Calculated surface energy, band gap and electron affinity of films with (11-20) faces that contain oxygen

For this entry we calculated the surface energy, band gap and electron affinity of 7 films with (11-20) faces that contain oxygen, using PBEsol as implemented in GPAW.

| crystal | crystal structure | film | surface energy (J/m²) | band gap (eV) | electron affinity (eV) |
|---|---|---|---|---|---|
| Cs2O(11-20) | R-3m | 6.2 Å | 0.22 | 0.86 | 1.548 |
| SrMoSnO6(11-20) | P312 | 5.3 Å | 0.73 | 1.59 | 5.566 |
| Y2ScAlO6(11-20) | P-6m2 | 3.5 Å | 1.06 | 3.61 | 2.314 |
| MgZn2CdO4(11-20) | P3m1 | 5.0 Å | 1.03 | 1.62 | 4.239 |
| AlCoO3(11-20) | R-3 | 9.6 Å | 2.18 | 0.23 | 5.696 |
| CsInO2(11-20) | P6_3/mmc | 6.8 Å | 0.40 | 2.13 | 2.068 |
| HfTeO(11-20) | P3m1 | 8.8 Å | 0.54 | 1.08 | 4.479 |

- No crystal in the table has a surface energy above that of AlCoO3(11-20) (2.18 J/m²) or below that of Cs2O(11-20) (0.22 J/m²).
- On the whole, the electron affinity goes up as the surface energy goes up. Expect some exceptions.
- An exception to watch for is Y2ScAlO6(11-20). Its surface energy of 1.06 J/m² is above the 0.73 J/m² of SrMoSnO6(11-20), and still its electron affinity (2.314 eV) is smaller than that of SrMoSnO6(11-20) (5.566 eV).